Ionisation energy, electron affinity and band gap of films that contain oxygen

Below are the ionisation energy, electron affinity and band gap of 9 films that contain oxygen. Each value comes from an r2SCAN calculation carried out in VASP 6.6.1. Before these calculations, the structures were relaxed with PBEsol, which is not the method used for the values themselves.

```
crystal         crystal structure                    film  ionisation energy (eV)  electron affinity (eV)  band gap (eV)
TiSiO4(001)                  P2_1                   4.8 Å                   6.476                    5.23           1.24
ZrO2(100)                P4_2/nmc                   7.2 Å                   6.145                    2.17           3.98
Zn3CdO4(11-20)               P3m1                   4.9 Å                   6.067                    4.38           1.69
HfO2(100)                P4_2/nmc                  10.7 Å                   5.982                    1.67           4.31
Hf3Se2O4(100)                   –  8 Å, Se at the surface                   5.971                    4.81           1.16
AgAsO2(001)                    C2                  18.9 Å                   5.252                    2.70           2.55
Ta2FeO6(100)             P4_2/mnm                   4.8 Å                   5.224                    4.81           0.41
LaCO(010)                    C2/m                   4.0 Å                   5.137                    1.17           3.96
NaHO(010)                  P2_1/m                   5.1 Å                   4.438                    1.35           3.09
```

- The largest band gap belongs to HfO2(100) (4.31 eV) and the smallest to Ta2FeO6(100) (0.41 eV).
- Crystals with a larger band gap tend to have a smaller electron affinity.
- ZrO2(100) and NaHO(010) provide a counterexample. The band gap of ZrO2(100) is larger (3.98 eV against 3.09 eV), but the electron affinity of ZrO2(100) is larger (2.17 eV against 1.35 eV).
- The same departure appears when HfO2(100) is set against LaCO(010), since HfO2(100) has the larger band gap of the two (4.31 eV versus 3.96 eV) while its electron affinity is larger, at 1.67 eV as opposed to 1.17 eV.